Calculations with PBEsol+DMFT in w2dynamics 1.1.5 on the bands of Quantum ESPRESSO 7.5 gave the Sommerfeld coefficient, maximum instantaneous d-shell moment and quasiparticle mass enhancement of 8 crystals of space group P2/m that contain nickel, which are collected in the table below. Before these calculations, the structures had been relaxed using PBEsol. The DMFT results are for the paramagnetic state at 600 K.

| crystal | Sommerfeld coefficient γ (mJ/(K²·mol of atoms)) | max. instantaneous moment of a d shell (μB) | mass enhancement |
|---|---|---|---|
| Co3Ni2Cu3 | 18.4 | 1.706 | 3.069 |
| Co3Ni4Cu | 20.4 | 1.696 | 2.629 |
| Mn2FeNi | 11.2 | 2.479 | 2.576 |
| Co3Ni4Pt | 20.1 | 1.713 | 2.526 |
| Co3Ni5 | 20.5 | 1.690 | 2.478 |
| AlCo3Ni4 | 12.5 | 1.602 | 2.208 |
| Al4Co3Ni2Ru3 | 3.7 | 1.463 | 1.534 |
| Al7Co3Ni2Pt2 | 2.2 | 1.347 | 1.500 |

A larger maximum instantaneous d-shell moment was usually found in the crystals whose quasiparticle mass enhancement was larger. This tendency did not hold for Co3Ni2Cu3 and Mn2FeNi. Although Co3Ni2Cu3 had the larger quasiparticle mass enhancement (3.069 against 2.576), its maximum instantaneous d-shell moment of 1.706 μB was smaller than the 2.479 μB of Mn2FeNi. Of the crystals in the table, Mn2FeNi had the largest maximum instantaneous d-shell moment, at 2.479 μB, and Al7Co3Ni2Pt2 the smallest, at 1.347 μB. For the 3 crystals in the table that contain aluminium, the maximum instantaneous d-shell moment averaged 1.471 μB. The remaining crystals averaged 1.857 μB.